Crystals that contain silicon, computed mean nearest-neighbour distance and density

This table holds calculated mean nearest-neighbour distance and density for 19 crystals that contain silicon. The calculations used LAK as implemented in VASP. The column of mean atomic mass comes from the chemical formula alone.

```
crystal      structure  mean nearest-neighbour distance (Å)  density (g/cm³)  mean atomic mass (u)
Si5Ge7            P3m1                                2.428             3.99                 54.07
Ta2Mo2Si7Ge       P4mm                                2.634             7.94                 68.59
Hf2SiGeO8         Imm2                                1.863             7.60                 48.81
TiSi2             Cmcm                                2.494             4.03                 34.68
NiRuSi4         P4/mmm                                2.367             5.32                 45.35
Si3As4           I-43d                                2.413             4.08                 54.85
Sr2MgSi2O7     P-42_1m                                1.807             3.65                 30.64
ZrSiO4            P321                                1.756             2.51                 30.55
W2Mo2Si7Ge        P4mm                                2.598             8.34                 69.07
Ti5Si3        P6_3/mcm                                2.580             4.28                 40.45
CoNi2Si2Ge          Pm                                2.354             7.01                 50.85
SiO2            C222_1                                1.605             2.28                 20.03
PdSi2         fluorite                                2.518             5.49                 54.20
CoIr2RuSi8        P2/m                                2.358             7.30                 64.09
Pt2Si         P6_3/mmc                                2.507            14.89                139.41
NiPdSi2         Pmc2_1                                2.353             6.69                 55.32
MoSiGe            F222                                2.596             7.49                 65.55
Ta3Si            Pm-3n                                2.658            13.78                142.73
Si2Ge3Sn            Cc                                2.468             4.42                 65.46
```

For Ta3Si the mean nearest-neighbour distance is 2.658 Å, the largest mean nearest-neighbour distance listed. For SiO2 it is 1.605 Å, the smallest mean nearest-neighbour distance listed. Where the mean atomic mass is higher, the mean nearest-neighbour distance is usually larger too. Compare CoIr2RuSi8 and Ti5Si3: mean atomic mass 64.09 u against 40.45 u, mean nearest-neighbour distance 2.358 Å against 2.580 Å. Despite the higher mean atomic mass, CoIr2RuSi8 has the smaller mean nearest-neighbour distance. The same holds for NiPdSi2 against TiSi2: mean atomic mass 55.32 u against 34.68 u, hence higher for NiPdSi2, while the mean nearest-neighbour distance of NiPdSi2 (2.353 Å) is smaller than the 2.494 Å of TiSi2. Calculations of this kind say nothing about synthesis. Some of the crystals listed exist only on paper.